## Fermi velocity, c-axis product of resistivity and mean free path, volume per atom and Drude plasma energy of crystals that contain silicon

The Fermi velocity, c-axis product of resistivity and mean free path, volume per atom and Drude plasma energy shown for the following 9 crystals that contain silicon were obtained by calculation, with r2SCAN as the method and the unnamed code as the code.

| crystal | structure | mean Fermi velocity (×10⁵ m/s) | c-axis product of resistivity and mean free path (×10⁻¹⁶ Ω m²) | volume per atom (Å³) | Drude plasma energy (eV) |
|---|---|---|---|---|---|
| HfWSi | P3m1 | 3.43 | 43.8 | 17.77 | 3.131 |
| Nb2Si | CdI2 type | 5.62 | 16.0 | 17.72 | 5.141 |
| TaSiC2 | P3m1 | 3.40 | 15.0 | 12.25 | 3.740 |
| WMoSiGe | P3m1 | 4.32 | 13.9 | 15.30 | 3.568 |
| YSi2 | I4/mmm | 8.41 | 12.8 | 22.04 | 5.507 |
| NbWSiC | P3m1 | 3.02 | 11.2 | 13.20 | 3.853 |
| WSiC | I4mm | 5.02 | 11.1 | 12.61 | 6.150 |
| MoSiC2 | P-4m2 | 3.73 | 9.1 | 11.74 | 5.364 |
| Si3Sn | I4/mmm | 14.25 | 5.1 | 17.96 | 14.156 |

Crystals with a higher Drude plasma energy tend to have a smaller c-axis product of resistivity and mean free path. Compare Nb2Si with WMoSiGe: the Drude plasma energy is 5.141 eV for Nb2Si and 3.568 eV for WMoSiGe, so Nb2Si has the higher Drude plasma energy. Its c-axis product of resistivity and mean free path, however, is larger, 16.0 ×10⁻¹⁶ Ω m² against 13.9 ×10⁻¹⁶ Ω m². At 14.156 eV, the Drude plasma energy of Si3Sn is the highest in the set. At the other end is HfWSi, with 3.131 eV.